**Grüneisen parameter and Debye temperature across crystals of space group Fm-3m**

I calculated the Grüneisen parameter and Debye temperature for 17 crystals of space group Fm-3m with PBEsol, using Quantum ESPRESSO, and put the results in the table below.

```
crystal    Grüneisen parameter at 300 K  elastic Debye temperature (K)
Cs2NaInF6                         1.622                         260.20
KW3                               2.311                         262.42
Ba2RuH6                           1.351                         283.12
Sr6SnPbO2                         1.507                         290.33
Cu6AuPt                           2.198                         339.08
Cu6AuPd                           2.188                         346.92
Li3Sb                             1.535                         360.06
NbW3                              1.585                         369.80
Sr2RuH6                           1.387                         398.83
NbMo3                             1.551                         444.46
VMo3                              1.538                         465.65
Ba2MgWO6                          1.687                         466.47
RbKMg2F6                          1.486                         499.62
Sc6In2CN                          1.306                         535.26
Ca2RuH6                           1.420                         545.15
Ba2NbAlO6                         1.753                         567.80
Mg2RuH6                           1.902                         648.95
```

Of all the crystals listed, KW3 has the largest Grüneisen parameter and Sc6In2CN the smallest Grüneisen parameter: 2.311 and 1.306, respectively. As far as this table goes, the Grüneisen parameter doesn't follow the Debye temperature in any consistent way. With 260.20 K and 262.42 K, Cs2NaInF6 and KW3 are almost level in Debye temperature. Their Grüneisen parameter is another matter: 1.622 against 2.311. For Mg2RuH6 1.902, Ca2RuH6 1.420, Sr2RuH6 1.387, Ba2RuH6 1.351, where only one element is replaced by the next one down its group, the Grüneisen parameter decreases steadily.